Using VASP 6.6.1 with PBEsol, we calculated the Debye temperature and electronic permittivity of 20 crystals that contain lanthanum. Here are the numbers.

```
crystal            structure  elastic Debye temperature (K)  electronic relative permittivity
Na3CaLaSe4             P-43m                         157.23                              4.36
La2S3                  P-3m1                         240.14                              7.31
La2YCu3O6               C2/m                         304.96                              4.97
La2ZrPbO6                R-3                         334.26                              5.32
Ba2LaTaO6              Fm-3m                         347.12                              4.71
Ba2LaNbO6               C2/m                         347.33                              4.93
BaLa2ZrO6             P2_1/c                         349.44                              4.64
LaVO4               I4_1/amd                         370.61                              4.26
LaAlPbO4                I4mm                         394.73                              5.99
LaPO4               I4_1/amd                         395.33                              3.42
LaYSi2O7                  C2                         451.22                              3.37
LaYP2O8                I-4m2                         462.68                              3.39
BaLaAlO4                I4mm                         463.86                              4.61
LaAlO3                  R-3c                         477.29                              4.75
LaTaSi2O8              I-4m2                         513.91                              4.29
KLaZr2O6              P4/mmm                         549.65                              4.78
LaSc2AlO6                 R3                         613.32                              4.75
NaLaTi2O6             P4/mmm                         650.62                              6.32
KLaTi2O6               Fm-3m                         677.19                              6.76
LaAlO3      cubic perovskite                         688.82                              4.84
```

The Debye temperature and the electronic permittivity appear unrelated in this table, at least in any clear way. Of all the crystals listed, LaAlO3 (cubic perovskite) has the highest Debye temperature at 688.82 K, while Na3CaLaSe4 has the lowest at 157.23 K. With Debye temperatures of 394.73 K and 395.33 K, LaAlPbO4 and LaPO4 are almost level, but the electronic permittivity separates them clearly: 5.99 against 3.42.